## Data set: ionisation energy and electron affinity of sheets that contain selenium

Here we report the ionisation energy and electron affinity for 14 sheets that contain selenium, all calculated with r2SCAN using VASP. Before these calculations, we relax all crystal structures with PBEsol.

```json
[
  {"crystal": "Bi4Se5S", "ionisation energy (eV)": 6.1, "electron affinity (eV)": 5.0},
  {"crystal": "ZrHf2Se2S4", "ionisation energy (eV)": 6.2, "electron affinity (eV)": 5.1},
  {"crystal": "WSeS", "ionisation energy (eV)": 5.5, "electron affinity (eV)": 3.7},
  {"crystal": "GeSb2Te2Se2", "ionisation energy (eV)": 4.9, "electron affinity (eV)": 4.6},
  {"crystal": "Zr2Se3S", "ionisation energy (eV)": 6.7, "electron affinity (eV)": 5.6},
  {"crystal": "GeSnSe4", "ionisation energy (eV)": 6.0, "electron affinity (eV)": 5.5},
  {"crystal": "Hf3Te2Se2S2", "ionisation energy (eV)": 4.9, "electron affinity (eV)": 4.8},
  {"crystal": "Ti2Se3S", "ionisation energy (eV)": 6.4, "electron affinity (eV)": 5.7},
  {"crystal": "SrSbSe2F", "ionisation energy (eV)": 4.8, "electron affinity (eV)": 4.7},
  {"crystal": "SnAsSe3", "ionisation energy (eV)": 5.3, "electron affinity (eV)": 4.5},
  {"crystal": "SnSeS", "ionisation energy (eV)": 6.0, "electron affinity (eV)": 5.7},
  {"crystal": "WMoSe4", "ionisation energy (eV)": 5.2, "electron affinity (eV)": 5.2},
  {"crystal": "PtSnSe2S2", "ionisation energy (eV)": 5.7, "electron affinity (eV)": 4.7},
  {"crystal": "Hf2Se3S", "ionisation energy (eV)": 5.9, "electron affinity (eV)": 5.0}
]
```

In most cases, a crystal whose ionisation energy is higher also has a larger electron affinity. The tendency does not hold for WSeS and Hf3Te2Se2S2. Although WSeS has a higher ionisation energy (5.5 eV, against 4.9 eV for Hf3Te2Se2S2), its electron affinity of 3.7 eV is smaller than the 4.8 eV of Hf3Te2Se2S2. For the 9 crystals that contain sulfur, the ionisation energy averages 5.9 eV, compared with 5.2 eV for the rest. Zr2Se3S has the highest ionisation energy in the table, at 6.7 eV, and SrSbSe2F has the lowest, at 4.8 eV.